I calculated the maximum zone-centre phonon frequency without LO shift, lattice parameter a and density of 10 crystals of space group Imm2 with Stillinger-Weber in LAMMPS 22 Jul 2025. The results are in the table.

| crystal | max. phonon at Γ, no LO shift (cm⁻¹) | a (Å) | density (g/cm³) |
|---|---|---|---|
| Zn2CdHg2S5 | 448.31 | 4.0192 | 5.846 |
| ZnCdHgS3 | 442.18 | 4.0409 | 5.685 |
| ZnHg2SeS2 | 417.68 | 4.0971 | 6.933 |
| Zn4CdTeSe4 | 328.38 | 4.1011 | 5.470 |
| Zn3CdHgSe5 | 321.95 | 4.1158 | 6.073 |
| Cd2HgS3 | 373.85 | 4.1304 | 5.790 |
| ZnCd4Se2S3 | 423.69 | 4.1306 | 5.147 |
| Hg7SeS6 | 347.12 | 4.1629 | 7.781 |
| Zn2HgTe2Se | 301.10 | 4.2260 | 6.545 |
| Hg5Te4S | 325.65 | 4.4714 | 8.090 |

The maximum zone-centre phonon frequency without LO shift and the lattice parameter a mostly run opposite: where the maximum zone-centre phonon frequency without LO shift is higher, the lattice parameter a tends to be smaller. An exception is ZnCd4Se2S3: its maximum zone-centre phonon frequency without LO shift is higher than that of Zn4CdTeSe4 (423.69 cm⁻¹ against 328.38 cm⁻¹), yet its lattice parameter a is larger (4.1306 Å against 4.1011 Å).

Likewise, the maximum zone-centre phonon frequency without LO shift of Hg7SeS6 is higher than that of Zn3CdHgSe5 (347.12 cm⁻¹ and 321.95 cm⁻¹), yet its lattice parameter a is larger, with 4.1629 Å for Hg7SeS6 and 4.1158 Å for Zn3CdHgSe5. Of the crystals, 7 contain sulfur. Their mean maximum zone-centre phonon frequency without LO shift is 396.93 cm⁻¹, that of the others 317.14 cm⁻¹.